**Crystals that contain hafnium, mean nearest-neighbour distance and density of states near the Fermi level**

For 11 crystals that contain hafnium, the table gives the mean nearest-neighbour distance and density of states near the Fermi level as calculated with r2SCAN in the unnamed plane-wave code.

<table>
<tr><th>crystal</th><th>mean nearest-neighbour distance (Å)</th><th>DOS within 0.2 eV of the Fermi level (states/eV per atom)</th></tr>
<tr><td>Hf2PbC (P6_3/mmc)</td><td>2.495</td><td>0.35</td></tr>
<tr><td>Hf3C2N (I4/mmm)</td><td>2.290</td><td>0.18</td></tr>
<tr><td>HfAlNi2 (Heusler)</td><td>2.616</td><td>0.68</td></tr>
<tr><td>HfTi3 (Imm2)</td><td>2.918</td><td>0.91</td></tr>
<tr><td>Zr2Hf2NbN5 (R3m)</td><td>2.246</td><td>0.30</td></tr>
<tr><td>HfWCN (P3m1)</td><td>2.213</td><td>0.37</td></tr>
<tr><td>HfWSi2 (P-6m2)</td><td>2.600</td><td>0.42</td></tr>
<tr><td>ScHfCu2 (P4/mmm)</td><td>2.776</td><td>0.95</td></tr>
<tr><td>ZrHf2TiN4 (I-4m2)</td><td>2.230</td><td>0.35</td></tr>
<tr><td>Hf3W3Sb2 (R32)</td><td>2.722</td><td>0.39</td></tr>
<tr><td>Hf5C2N3 (R-3m)</td><td>2.271</td><td>0.21</td></tr>
</table>

The density of states near the Fermi level and the mean nearest-neighbour distance tend to rise together. HfWCN and Hf3C2N run against this tendency. HfWCN has the higher density of states near the Fermi level, 0.37 states/eV per atom against 0.18 states/eV per atom, but its mean nearest-neighbour distance, 2.213 Å, is smaller than the 2.290 Å of Hf3C2N. Of the crystals in the table, 5 contain nitrogen. Their mean density of states near the Fermi level is 0.28 states/eV per atom, against 0.62 states/eV per atom for the remaining ones.